Here 9 crystals that contain boron are listed with Poisson's ratios. These values were calculated in Quantum ESPRESSO with PBEsol. No calculation enters the mean atomic mass. It is fixed by the composition.

| crystal | structure | Poisson's ratio | mean atomic mass (u) |
|---|---|---|---|
| CaB6 | Pm-3m | 0.27 | 15.0 |
| Ta2MoB6 | R-3m | 0.25 | 58.1 |
| InB3As4 | P-43m | 0.24 | 55.9 |
| V2MoB6 | R-3m | 0.21 | 29.2 |
| Nb2VB6 | R-3m | 0.20 | 33.5 |
| TiTa2B6 | R-3m | 0.18 | 52.7 |
| TiNb2B6 | R-3m | 0.17 | 33.2 |
| TiV2B6 | R-3m | 0.15 | 23.8 |
| ZrHf2B6 | R-3m | 0.14 | 57.0 |

The mean atomic mass does not follow the Poisson's ratio in any clear way here.